### Density and volume per atom in a set of crystals that contain fluorine

For this report, the density and volume per atom of 8 crystals that contain fluorine were calculated with PBEsol using VASP 6.6.1, and the results are collected in the following table. The column for mean atomic mass follows from the formula alone and is therefore not a calculated result.

| crystal | structure | density (g/cm³) | volume per atom (Å³) | mean atomic mass (u) |
|---|---|---|---|---|
| LiF | P6_3mc | 2.2 | 9.97 | 13.0 |
| Mg4H7F | Imm2 | 1.7 | 10.18 | 10.3 |
| Li3AsF6 | Fm-3m | 2.8 | 12.31 | 21.0 |
| KF | CsCl type | 3.0 | 16.00 | 29.0 |
| RbK2F3 | P-3m1 | 3.1 | 19.79 | 36.8 |
| SnF3 | Fm-3m | 3.6 | 20.51 | 43.9 |
| RbK2YF6 | Fm-3m | 2.9 | 21.36 | 36.7 |
| KF | zinc blende | 1.9 | 25.02 | 29.0 |

The two ends of the range of volume per atom are KF (zinc blende), with the largest volume per atom of 25.02 Å³, and LiF, with the smallest volume per atom of 9.97 Å³. In most cases, the crystals with a higher mean atomic mass are also the ones whose volume per atom is larger, so the two properties tend to rise together. One exception can be seen when comparing RbK2F3 with KF (zinc blende). Although RbK2F3 has the higher mean atomic mass (36.8 u against 29.0 u), its volume per atom of 19.79 Å³ is smaller than that of KF (zinc blende), which is 25.02 Å³. A mean volume per atom of 20.54 Å³ is found for the 4 crystals that contain potassium, against 13.24 Å³ for all the others.